Table of films with (010) faces with their surface energy and mean nearest-neighbour distance

This covers 12 films with (010) faces. The surface energy and mean nearest-neighbour distance in the table were all obtained from PET-OMat-S calculations in UPET 0.3.1.

| crystal | crystal structure | film | surface energy (J/m²) | mean nearest-neighbour distance (Å) |
|---|---|---|---|---|
| TlBS3(010) | P2_1/c | 11.8 Å | 0.0 | 2.1751 |
| GaIn2Sb2As(010) | Imm2 | 6.7 Å | 0.4 | 2.6991 |
| InNi2Sb(010) | Pmn2_1 | 6.1 Å | 0.8 | 2.5160 |
| ZrCS(010) | C2/m | 5.4 Å | 1.1 | 1.9301 |
| ZrHfNbN3(010) | Imm2 | 6.7 Å | 1.1 | 2.2003 |
| TiGe2(010) | Fddd | 6.4 Å | 1.2 | 2.6248 |
| TaNbVC3(010) | Imm2 | 4.4 Å | 1.3 | 2.1069 |
| PtSi(010) | Pnma | 5.5 Å | 1.4 | 2.4066 |
| NiPtGe2(010) | Pmc2_1 | 6.0 Å | 1.4 | 2.4101 |
| AlBN2(010) | Cm | 6.7 Å | 2.0 | 1.5542 |
| WMoSi4(010) | P2_1/m | 6.8 Å | 2.0 | 2.5614 |
| VNi2(010) | Immm | 8.8 Å | 2.8 | 2.4870 |

I don't see any clear relation between the surface energy and the mean nearest-neighbour distance in this table. The largest mean nearest-neighbour distance here belongs to GaIn2Sb2As(010), at 2.6991 Å. The smallest mean nearest-neighbour distance belongs to AlBN2(010), at 1.5542 Å.